The following table holds the formation energy, elastic constant C33, elastic constant C12 and elastic constant C11 of 11 crystals of space group P3m1. All values come from calculations with PET-OMAD-S in UPET 0.3.1.

```
crystal     formation energy (eV/atom)  C33 (GPa)  C12 (GPa)  C11 (GPa)
AlIn2N3                        -0.4117        295        102      238.5
ScAl2InN4                      -1.0971        265        114      260.1
AlGa2BAs4                      -0.1083        176         51      127.9
SiGe7                           0.0089        139         44      128.0
Ga2InBiN2                      -0.0624        122         63      149.8
AlGaIn2As4                     -0.2572        119         44       99.3
Zn2CdTeS2                      -0.5708        106         42       93.2
GePbC                           0.8778         91         56      136.1
Mg3TeS2                        -1.1715         78         37       71.3
Ga2InBi3                        0.0665         68         28       59.9
BaSrHgBi2                      -0.7029         50         32       52.6
```

The elastic constant C11 is highest for ScAl2InN4, at 260.1 GPa, and lowest for BaSrHgBi2, at 52.6 GPa. The elastic constant C11 and the elastic constant C12 tend to move together: where the elastic constant C11 is higher, the elastic constant C12 is usually higher too. A comparison of SiGe7 and AlGa2BAs4 runs against this tendency. SiGe7 has the higher elastic constant C11 of the two (128.0 GPa against 127.9 GPa), while its elastic constant C12 (44 GPa) is lower than that of AlGa2BAs4 (51 GPa). Grouping the 3 crystals that contain nitrogen gives a mean elastic constant C11 of 216.1 GPa. Outside this group the mean is 96.0 GPa.

These results say nothing about whether all the crystals can be made. Some of them have never left the page.